## Table of effective electron mass, band gap and effective hole mass for crystals that contain gallium

This table collects calculated effective electron mass, band gap and effective hole mass for 9 crystals that contain gallium. The method throughout is PBEsol+D3(BJ), and the program is GPAW. The crystal structures were relaxed beforehand with PBEsol, a different method from the one used for the values here.

| crystal | structure | electron mass (mₑ) | band gap (eV) | hole mass (mₑ) |
|---|---|---|---|---|
| Al2GaN3 | Immm | 0.374 | 2.7 | 0.726 |
| AlGa3O6 | Cm | 0.271 | 2.7 | 3.189 |
| Li2GaInTe4 | I-4 | 0.208 | 1.6 | 0.363 |
| AlGaInN3 | Imm2 | 0.153 | 1.2 | 0.376 |
| AlGaIn2S6 | R3 | 0.106 | 0.9 | 0.633 |
| AlGaIn2S6 | P-6m2 | 0.089 | 0.3 | 0.792 |
| AlGa2As3 | P3m1 | 0.060 | 0.7 | 0.139 |
| AlGa2In2As4P | Cm | 0.038 | 0.5 | 0.089 |
| Ga8SbAs6P | Pmm2 | 0.030 | 0.4 | 0.071 |

Broadly, the band gap follows the effective electron mass: a larger effective electron mass mostly goes with a larger band gap. Compare AlGaIn2S6 (P-6m2) with AlGa2In2As4P: the effective electron mass of AlGaIn2S6 (P-6m2) is larger (0.089 mₑ against 0.038 mₑ), while its band gap is smaller (0.3 eV against 0.5 eV). This runs against the tendency.